**Crystals that contain germanium compared by effective electron mass and volume per atom**

Using VASP 6.6.1, the effective electron mass and volume per atom of 6 crystals that contain germanium were calculated with HSE06+D3. The results are set out in the table below.

| crystal | electron mass (mₑ) | volume per atom (Å³) |
|---|---|---|
| GeCl3 (R-3) | 1.486 | 33.041 |
| GeBr3 (R-3) | 1.287 | 38.702 |
| GeH3F (P2_1/c) | 0.588 | 13.695 |
| GeS2 (P2_1/c) | 0.800 | 25.550 |
| InGeTe3 (R-3) | 0.114 | 32.098 |
| GeI3 (R-3) | 1.475 | 46.638 |

The largest volume per atom in the table belongs to GeI3, at 46.638 Å³, and the smallest to GeH3F, at 13.695 Å³. Crystals with a larger volume per atom mostly have a larger effective electron mass as well.

Compare GeBr3 with GeCl3. The volume per atom of GeBr3 is 38.702 Å³, that of GeCl3 33.041 Å³, and yet the effective electron mass of GeBr3 (1.287 mₑ) is smaller than that of GeCl3 (1.486 mₑ). In the series GeCl3 33.041 Å³, GeBr3 38.702 Å³, GeI3 46.638 Å³, only one element changes, moving down its group, and the volume per atom rises at each step.